## Calculated volume per atom and bulk modulus of crystals that contain germanium

This memo collects calculated volume per atom and bulk modulus for 16 crystals that contain germanium. The calculations were run with SevenNet-l3i5+D3(BJ) in SevenNet.

```
crystal     structure  volume per atom (Å³)  bulk modulus (GPa)
SiGeSn2O8       I-4m2                  11.3              190.85
SiGe3O8          C2/m                   9.1              235.11
Hf2SiGeO8         I-4                  10.1              235.41
Si2GeSnO8        P2/m                   9.3              237.79
SiGe2Sn3N8         Cm                  11.5              203.05
Hf2GeSnO8        Immm                  11.8              206.26
Zn4SiGeO8         I-4                  12.0              124.77
Mg4SiGe3N8         P1                  11.5              159.13
SiGe2SnO8         P-1                   9.8              220.38
HfGeO4           Cmmm                  11.1              219.42
NbInSiGeO8      I-4m2                  11.3              202.16
Cu2GeSnO6          R3                  10.5              190.69
Zn2GeSnO6          R3                  10.6              187.19
Si3GeO8          P2/m                   8.3              269.65
SiGeSn2O8        P2/m                  10.5              215.69
GeSeS            P3m1                  20.3               37.41
```

The bulk modulus ranges from 37.41 GPa for GeSeS to 269.65 GPa for Si3GeO8. In most cases, a higher bulk modulus goes together with a smaller volume per atom.

Compare Hf2GeSnO8 and Zn2GeSnO6: the bulk modulus is higher for Hf2GeSnO8 (206.26 GPa as opposed to 187.19 GPa), yet the volume per atom of Hf2GeSnO8 is larger, at 11.8 Å³ against 10.6 Å³. Averaged over the 13 crystals that contain oxygen, the bulk modulus is 210.41 GPa, compared with 133.20 GPa for the rest.